## Results for crystals that contain erbium: volumes per atom

For 8 crystals that contain erbium, I calculated the volumes per atom with PBE in VASP 6.6.1, and the results are in the table below. As for the mean atomic mass, that is taken from the formula rather than calculated.

| crystal | structure | volume per atom (Å³) | mean atomic mass (u) |
|---|---|---|---|
| Er3Co8Sn4 | P6_3mc | 16.8 | 96.54 |
| Er2Mn6As5 | I4/mmm | 16.3 | 79.90 |
| ErZr4Fe5Sn5 | R3m | 20.8 | 93.66 |
| ErIn6Fe6 | Immm | 17.4 | 91.63 |
| TbEr2Fe | Pnma | 24.9 | 137.32 |
| ErLuCo2C4 | Pmc2_1 | 10.3 | 63.52 |
| Er2GaNi4Si3 | P4mm | 15.1 | 72.33 |
| Er2Ti2V2Si5 | Ibam | 16.7 | 61.14 |

Crystals with a higher mean atomic mass mostly have a larger volume per atom as well, though not in every case. Against this, Er2GaNi4Si3 has a higher mean atomic mass than Er2Ti2V2Si5 (72.33 u against 61.14 u), while its volume per atom is smaller: 15.1 Å³ against 16.7 Å³. In terms of volume per atom, the range runs from 10.3 Å³ for ErLuCo2C4 up to 24.9 Å³ for TbEr2Fe. The 3 crystals that contain iron have a mean volume per atom of 21.0 Å³, and the others one of 15.0 Å³.